**Crystals of space group P4/mmm: linear thermal expansion coefficient at 300 K, Grüneisen parameter, volume per atom and entropy at 298 K**

Each row holds one of 16 crystals of space group P4/mmm, with its linear thermal expansion coefficient at 300 K, Grüneisen parameter, volume per atom and entropy at 298 K as calculated by PET-OMAD-S in UPET 0.3.1.

```
crystal,linear thermal expansion at 300 K (×10⁻⁶/K),Grüneisen parameter at 300 K,volume per atom (Å³),entropy at 298 K (J/(K·mol of atoms))
BaSrTe2,15,1.39,39.2,48.9
TaNbC2,7,2.12,11.0,21.7
BaSrF4,20,1.81,17.6,30.5
BaCaS2,21,2.31,27.8,37.8
ZnNiAu2,13,2.30,14.3,40.4
ScAlN2,14,2.76,9.9,15.6
GaAlN2,10,1.95,8.9,15.0
YScS2,11,1.63,18.9,27.8
Mg4SiSn,18,1.49,23.2,30.8
LiScPd2,14,1.71,15.2,31.7
Li4SeS,28,1.45,16.3,22.9
K2PdBr4,49,1.40,33.1,46.8
SrCuO2,12,1.45,12.9,24.9
RuOsSi2,9,2.43,12.5,26.0
Ag2BrCl,31,2.61,21.6,51.3
CaPbTe2,17,1.65,32.5,48.5
```

Crystals with a larger volume per atom mostly have a higher entropy at 298 K as well. YScS2 breaks the pattern relative to ZnNiAu2. Its volume per atom is larger (18.9 Å³ against 14.3 Å³), while its entropy at 298 K is lower (27.8 J/(K·mol of atoms) against 40.4 J/(K·mol of atoms)). The 3 crystals that contain barium have a mean volume per atom of 28.2 Å³. The others average 17.7 Å³. GaAlN2 shows the smallest volume per atom (8.9 Å³), while BaSrTe2 shows the largest (39.2 Å³).